## Calculated density of states near the Fermi level, maximum shift of a host atom and outward shift of the neighbours of germanium vacancies

This table holds 12 germanium vacancies. For each one it gives the density of states near the Fermi level, maximum shift of a host atom and outward shift of the neighbours, as calculated with PBE in VASP.

| crystal | crystal structure | defect | DOS within 0.4 eV of the Fermi level (states/eV per atom) | max. shift of a host atom (Å) | mean outward shift of neighbours (Å) |
|---|---|---|---|---|---|
| MnCo2Ge | Heusler | Ge vacancy, cell of 31 atoms | 0.531 | 0.050 | -0.02 |
| Si2GeC | Pmm2 | Ge vacancy, cell of 31 atoms | 0.186 | 0.500 | -0.04 |
| Ti4Si3Ge | Fmmm | Ge vacancy, cell of 31 atoms | 0.727 | 0.102 | -0.06 |
| WMo3Si4Ge4 | P4mm | Ge vacancy (next to 5 Ge, 4 Mo and 1 W), cell of 23 atoms | 0.407 | 0.193 | -0.06 |
| Zr3Ag4Ge2 | P-62m | Ge vacancy, cell of 26 atoms | 0.578 | 0.419 | -0.07 |
| CaAl2GeC | P3m1 | Ge vacancy, cell of 29 atoms | 0.265 | 0.373 | -0.11 |
| SiGeSn | P3m1 | Ge vacancy (next to 1 Ge and 3 Sn), cell of 23 atoms | 0.247 | 0.300 | -0.24 |
| Si4Ge6SnPb | Pm | Ge vacancy (site 6 of 6), cell of 23 atoms | 0.239 | 0.640 | -0.28 |
| Si4GeC3 | Amm2 | Ge vacancy, cell of 31 atoms | 0.110 | 0.454 | -0.28 |
| Si4Ge2SnC3 | P3m1 | Ge vacancy (4-fold site), cell of 29 atoms | 0.158 | 0.478 | -0.41 |
| Si3Ge5Sn2 | R3m | Ge vacancy (site 5 of 5), cell of 29 atoms | 0.243 | 2.282 | -0.54 |
| Si3Ge4Sn | R3m | Ge vacancy (site 3 of 4), cell of 31 atoms | 0.218 | 2.280 | -0.56 |

Of all crystals here, the Ge vacancy in Ti4Si3Ge has the highest density of states near the Fermi level. Its value is 0.727 states/eV per atom. The lowest density of states near the Fermi level belongs to the Ge vacancy in Si4GeC3, with 0.110 states/eV per atom. The table shows a trend. When the density of states near the Fermi level is higher, the maximum shift of a host atom is mostly smaller. Compare the Ge vacancy in Si3Ge5Sn2 and the Ge vacancy in Si4GeC3: density of states near the Fermi level 0.243 states/eV per atom and 0.110 states/eV per atom, maximum shift of a host atom 2.282 Å and 0.454 Å. Here the crystal with the higher density of states near the Fermi level has the larger maximum shift of a host atom, against the trend. Compare the Ge vacancy in SiGeSn with the Ge vacancy in Si3Ge5Sn2. Their density of states near the Fermi level is close, 0.247 states/eV per atom and 0.243 states/eV per atom. But the maximum shift of a host atom is 0.300 Å for the Ge vacancy in SiGeSn and 2.282 Å for the Ge vacancy in Si3Ge5Sn2.